Listed here are 14 crystals that contain lutetium with their volume per atom and maximum atomic spin moment, as calculated with PBE in VASP. The mean atomic mass comes straight from the formula. It is not an output of the calculations.

```json
[
  {"crystal": "Lu4MgNi", "structure": "F-43m", "volume per atom (Å³)": 24.6, "mean atomic mass (u)": 130, "max. spin moment of an atom (μB)": 0.00},
  {"crystal": "LuIn3Fe", "structure": "P4/mmm", "volume per atom (Å³)": 21.2, "mean atomic mass (u)": 115, "max. spin moment of an atom (μB)": 2.29},
  {"crystal": "Lu3Ni2Sn2", "structure": "Pbcm", "volume per atom (Å³)": 21.0, "mean atomic mass (u)": 126, "max. spin moment of an atom (μB)": 0.00},
  {"crystal": "Lu4Co7Sn6", "structure": "Im-3m", "volume per atom (Å³)": 17.8, "mean atomic mass (u)": 107, "max. spin moment of an atom (μB)": 0.00},
  {"crystal": "LuV4Si2", "structure": "P4_2/mnm", "volume per atom (Å³)": 15.6, "mean atomic mass (u)": 62, "max. spin moment of an atom (μB)": 0.00},
  {"crystal": "Lu4Mn5Fe3", "structure": "P6_3/mmc", "volume per atom (Å³)": 15.2, "mean atomic mass (u)": 95, "max. spin moment of an atom (μB)": 1.83},
  {"crystal": "LuYCo4", "structure": "F-43m", "volume per atom (Å³)": 15.0, "mean atomic mass (u)": 83, "max. spin moment of an atom (μB)": 1.12},
  {"crystal": "LuCr6Ga6", "structure": "P6/mmm", "volume per atom (Å³)": 14.7, "mean atomic mass (u)": 70, "max. spin moment of an atom (μB)": 0.00},
  {"crystal": "LuCo2P2", "structure": "I4/mmm", "volume per atom (Å³)": 13.5, "mean atomic mass (u)": 71, "max. spin moment of an atom (μB)": 0.01},
  {"crystal": "LuFe2O4", "structure": "C2/m", "volume per atom (Å³)": 12.2, "mean atomic mass (u)": 50, "max. spin moment of an atom (μB)": 3.59},
  {"crystal": "Lu2Fe12P7", "structure": "P-6", "volume per atom (Å³)": 11.8, "mean atomic mass (u)": 59, "max. spin moment of an atom (μB)": 1.30},
  {"crystal": "Lu2CoNi2B6", "structure": "Cmmm", "volume per atom (Å³)": 10.1, "mean atomic mass (u)": 54, "max. spin moment of an atom (μB)": 0.00},
  {"crystal": "LuYNi8B8", "structure": "P-4m2", "volume per atom (Å³)": 9.8, "mean atomic mass (u)": 46, "max. spin moment of an atom (μB)": 0.00},
  {"crystal": "LuCrB4", "structure": "Pbam", "volume per atom (Å³)": 9.4, "mean atomic mass (u)": 45, "max. spin moment of an atom (μB)": 0.95}
]
```

Now compare mean atomic mass and volume per atom. Crystals with a higher mean atomic mass mostly have a larger volume per atom as well. This is a tendency, not a strict rule. Here is a case that breaks the rule. LuYCo4 has a mean atomic mass of 83 u, LuV4Si2 one of 62 u. So the mean atomic mass is higher for LuYCo4. Its volume per atom is 15.0 Å³, though, and that is smaller than 15.6 Å³ for LuV4Si2. For Lu4MgNi the volume per atom is 24.6 Å³. No crystal in the table goes above that. For LuCrB4 it is 9.4 Å³, and none goes below.